# Survey of crystals of four elements with respect to Poisson's ratio, elastic constant C33 and elastic constant C44

Calculations with PET-MAD-S 1.6 in UPET 0.3.1 were carried out for 15 crystals of four elements. The table gives the resulting Poisson's ratio, elastic constant C33 and elastic constant C44. The mean atomic mass listed in the table is not a result of the calculations but follows directly from the chemical formula.

```
crystal,Poisson's ratio,mean atomic mass (u),C33 (GPa),C44 (GPa)
BaNa4S2Cl2 (P4/mmm),0.3267,40.48,36.5,7
Ti3Al2Mo3C4 (P-3m1),0.2294,44.45,283.8,133
Zr3Mo3C2N4 (P-3m1),0.2816,53.46,563.4,128
Zr4Al2CN (P-3m1),0.1895,55.61,223.8,102
Al4Sb2AsP (P-42m),0.2610,57.17,93.3,45
AlGa4As4N (R3m),0.3614,61.96,175.9,38
Ga2InAg3C3 (P-62m),0.2986,68.21,252.2,26
Ca3Ag3SbP2 (P-6),0.2518,69.73,111.9,40
CsKICl (R3m),0.2832,83.59,21.4,11
Zn2CdHg3S6 (P3m1),0.3655,86.44,109.4,16
TaWSi2Ge2 (P4mm),0.1668,94.37,400.7,169
LuAgSeS (I4_1md),0.3297,98.47,93.6,22
Y3Ag3SiPb2 (P-62m),0.2706,114.76,127.6,51
InCuAg2Au (R3m),0.4132,118.22,148.2,31
CaZrAg2Pb2 (P-62m),0.3388,126.91,93.7,35
```

In general, the elastic constant C44 is lower where the Poisson's ratio is higher, with some exceptions. Not every pair follows the trend, however. AlGa4As4N has a higher Poisson's ratio than CsKICl, with 0.3614 compared with 0.2832, but its elastic constant C44 of 38 GPa is higher than the 11 GPa of CsKICl. Another exception is found for InCuAg2Au and BaNa4S2Cl2. Although InCuAg2Au has the higher Poisson's ratio, at 0.4132 against 0.3267, its elastic constant C44 of 31 GPa is higher than the 7 GPa obtained for BaNa4S2Cl2. Although the Poisson's ratio is almost identical for Zr3Mo3C2N4 (0.2816) and CsKICl (0.2832), the elastic constant C44 is 128 GPa for the former and 11 GPa for the latter.

Whether all of these crystals can actually be prepared is not determined by the calculations, and several of them exist only on paper.